Table of net spin moment per atom, mean nearest-neighbour distance, lattice parameter b and density for crystals of space group Fmm2

For each of 11 crystals of space group Fmm2, the following table gives the net spin moment per atom, mean nearest-neighbour distance, lattice parameter b and density as calculated with PBE in GPAW 26.7.0.

```
crystal     net moment per atom (μB)  mean nearest-neighbour distance (Å)  b (Å)  density (g/cm³)
FeCu2SnSe4                     0.000                               2.4521   8.16              5.4
VCo2MoSi2                      0.049                               2.3691   7.89              6.3
CoNi2PtB2                      0.170                               2.1687   7.24             11.2
K2ReI3Cl3                      0.333                               2.8037  11.22              3.9
MnCoNi2B2                      0.479                               2.1329   7.26              7.8
FeCoNi2B2                      0.544                               2.1325   7.19              7.9
Fe2NiPdB2                      0.728                               2.1968   7.30              8.4
Fe2NiPtB2                      0.744                               2.2023   7.27             10.7
Fe2NiRuB2                      0.795                               2.1900   7.22              8.4
Fe2CoNiB2                      0.826                               2.1389   7.04              7.8
MnFe2NiB2                      0.988                               2.1538   7.17              7.5
```

The smallest net spin moment per atom is found for FeCu2SnSe4 (0.000 μB), the largest net spin moment per atom for MnFe2NiB2 (0.988 μB). There is a general tendency for the net spin moment per atom to be smaller where the lattice parameter b is larger. Compared with CoNi2PtB2, Fe2NiPdB2 has a larger lattice parameter b (7.30 Å vs. 7.24 Å) and still a larger net spin moment per atom (0.728 μB vs. 0.170 μB), contrary to the trend. On average, crystals that contain boron (8 of them) show a net spin moment per atom of 0.659 μB, and the others one of 0.127 μB. Compared with measurement, PBE usually overestimates volumes slightly and so underestimates densities slightly.